In the table, 9 crystals that contain silicon are given with their minimum direct gaps, which were obtained from SCAN calculations in VASP. The crystal structures had been relaxed with PBEsol before these calculations. The mean atomic mass is derived from the formula of each crystal rather than calculated.

| crystal | structure | mean atomic mass (u) | minimum direct gap (eV) |
|---|---|---|---|
| SiGe3 | Cm | 61 | 0.632 |
| SiGe | Imm2 | 50 | 0.592 |
| Si3Ge2 | R-3m | 46 | 1.374 |
| Si2Ge3SnN8 | Imm2 | 36 | 2.580 |
| ZnSiN2 | P3m1 | 30 | 1.056 |
| TiSi2O6 | C2 | 22 | 4.834 |
| SiO2 | I4_1/amd | 20 | 7.667 |
| SiO2 | P3_221 | 20 | 6.682 |
| SiO2 | P3_121 | 20 | 6.681 |

Among the listed crystals, the minimum direct gap is largest for SiO2 (I4_1/amd), at 7.667 eV, and smallest for SiGe, at 0.592 eV. When the crystals are compared by minimum direct gap, those with the larger values are mostly found to have a lower mean atomic mass. This does not hold for every pair. SiGe3 has a larger minimum direct gap than SiGe (0.632 eV against 0.592 eV), but a higher mean atomic mass (61 u against 50 u). Averaged over the 4 crystals that contain oxygen, the minimum direct gap is 6.466 eV. For the remaining crystals, the average is 1.247 eV.